# Summary of lattice parameter c, volume per atom and density for crystals of the CdI2 type that contain platinum

For 7 crystals of the CdI2 type that contain platinum, the lattice parameter c, volume per atom and density were calculated with PET-OMat-S, using UPET 0.3.1. The results are given in the table below.

```
crystal  c (Å)  volume per atom (Å³)  density (g/cm³)
Pt2Rh     6.78                  15.1            18.08
PtRu2     6.71                  14.4            15.24
Ni2Pt     6.23                  12.7            13.61
Cu2Pt     6.33                  13.3            13.39
Fe2Pt     6.36                  13.5            12.56
PtTe2     5.42                  26.1             9.56
Al2Pt     6.21                  15.8             8.74
```

The lattice parameter c and the density mostly move in the same direction. A crystal with a larger lattice parameter c usually also has a higher density. Compare Fe2Pt and Ni2Pt: the lattice parameter c is larger for Fe2Pt (6.36 Å as opposed to 6.23 Å), yet the density of Fe2Pt is lower, at 12.56 g/cm³ against 13.61 g/cm³. The lattice parameter c ranges from 5.42 Å for PtTe2 to 6.78 Å for Pt2Rh. Ni2Pt and Al2Pt have nearly the same lattice parameter c (6.23 Å and 6.21 Å), yet their values of density differ clearly: 13.61 g/cm³ and 8.74 g/cm³.